# Minimum optical phonon frequency, volume per atom and band gap of crystals that contain chlorine from calculation

Below are 10 crystals that contain chlorine. Their minimum optical phonon frequency, volume per atom and band gap come from r2SCAN calculations carried out in the unnamed code.

<table>
<tr><th>crystal</th><th>structure</th><th>min. optical phonon at Γ (cm⁻¹)</th><th>volume per atom (Å³)</th><th>band gap (eV)</th></tr>
<tr><td>Cd2AsCl</td><td>R3m</td><td>28.7</td><td>29.6</td><td>0.000</td></tr>
<tr><td>La5Pb3Cl</td><td>P6_3/mcm</td><td>38.1</td><td>31.9</td><td>0.000</td></tr>
<tr><td>La2BiClF2</td><td>P4mm</td><td>53.3</td><td>22.8</td><td>0.468</td></tr>
<tr><td>In2ICl</td><td>P4/mmm</td><td>-71.6</td><td>38.3</td><td>1.038</td></tr>
<tr><td>InCl</td><td>Cmcm</td><td>21.6</td><td>29.5</td><td>1.422</td></tr>
<tr><td>Na3ClO</td><td>Pm-3m</td><td>78.4</td><td>17.8</td><td>2.742</td></tr>
<tr><td>Mg2BrCl3</td><td>P-6m2</td><td>53.8</td><td>26.7</td><td>3.584</td></tr>
<tr><td>Cs2LiYCl6</td><td>Fm-3m</td><td>49.9</td><td>28.9</td><td>5.463</td></tr>
<tr><td>KNa2Cl3</td><td>Immm</td><td>72.1</td><td>25.2</td><td>5.723</td></tr>
<tr><td>CaClF</td><td>P6_3/mmc</td><td>82.9</td><td>18.1</td><td>6.225</td></tr>
</table>

Comparing any two crystals, the one with the higher minimum optical phonon frequency usually has the smaller volume per atom. For La5Pb3Cl and InCl, the minimum optical phonon frequency is 38.1 cm⁻¹ and 21.6 cm⁻¹, and the volume per atom is 31.9 Å³ and 29.5 Å³. Here the crystal with the higher minimum optical phonon frequency has the larger volume per atom, against the tendency. Of all entries, CaClF has the highest minimum optical phonon frequency (82.9 cm⁻¹) and In2ICl has the lowest (-71.6 cm⁻¹).

Some frequencies in this table are negative. A negative entry marks an imaginary frequency, so the structure is not stable as given.